Table of elastic constant C33, maximum zone-centre phonon frequency without LO shift and volume per atom for crystals of three elements

Calculated with MACE-MPA-0 in MACE 0.3.16, the elastic constant C33, maximum zone-centre phonon frequency without LO shift and volume per atom of 9 crystals of three elements are collected in the table below.

```
crystal   structure  C33 (GPa)  max. phonon at Γ, no LO shift (cm⁻¹)  volume per atom (Å³)
In3Pd8Sb      P-6m2        192                                   184                17.355
HfSn3Se8      I-42m         54                                   185                26.162
CoNi2Pd        P3m1        325                                   267                12.249
TiNi4Si3         R3        205                                   320                11.813
RuMoN2         R-3m        451                                   338                10.068
Al2PN          R-3m        249                                   341                11.838
AlGaS3          R32        157                                   350                18.223
AlPS4           I-4         43                                   487                23.412
TiSi3C4       P-4m2        291                                   727                11.220
```

With 26.162 Å³, HfSn3Se8 has the largest volume per atom listed, while RuMoN2 has the smallest at 10.068 Å³. Elastic constant C33 and volume per atom tend to move in opposite directions here: a larger volume per atom mostly comes with a lower elastic constant C33. CoNi2Pd and TiNi4Si3 go against this tendency. The volume per atom of CoNi2Pd is larger (12.249 Å³ against 11.813 Å³), but its elastic constant C33 is higher (325 GPa against 205 GPa).